Below you find the elastic constant C33 and lattice parameter a of 6 crystals of space group P4/nmm. None of these values were measured. They were calculated with PBE in SIESTA.

| crystal | C33 (GPa) | a (Å) |
|---|---|---|
| NaHgP | 70 | 4.393 |
| NaZnP | 81 | 4.057 |
| LaZnPO | 86 | 4.053 |
| ZrAl2Cu | 154 | 4.036 |
| FeAgAs | 178 | 3.914 |
| HfSiS | 240 | 3.546 |

Here the two orders are mirror images. The first crystal by elastic constant C33 is the last by lattice parameter a, and so on through the whole table. The elastic constant C33 is highest for HfSiS. Its value is 240 GPa. The elastic constant C33 is lowest for NaHgP. Its value is 70 GPa.